## Calculated band gap, formation energy, volume per atom and effective electron mass, crystals of space group Im-3m that contain oxygen

The table below lists the band gap, formation energy, volume per atom and effective electron mass of 6 crystals of space group Im-3m that contain oxygen, all calculated with r2SCAN in the unnamed plane-wave code. The calculations left open whether each of these crystals can be made. Some were only ever described on paper.

```
crystal,band gap (eV),formation energy (eV/atom),volume per atom (Å³),electron mass (mₑ)
BaCa3Ti4O12,2.28,-3.38,11.76,0.60
Ba3CaTi4O12,2.20,-3.39,12.42,0.62
LaLu3Al4O12,3.73,-3.45,10.04,0.49
LaY3Al4O12,3.55,-3.54,10.20,0.50
La3LuAl4O12,3.93,-3.56,10.59,0.54
La3YAl4O12,3.85,-3.59,10.64,0.54
```

Of the crystals in the table, Ba3CaTi4O12 had the largest volume per atom (12.42 Å³) and LaLu3Al4O12 the smallest volume per atom (10.04 Å³). Crystals with a larger volume per atom mostly had a larger effective electron mass as well.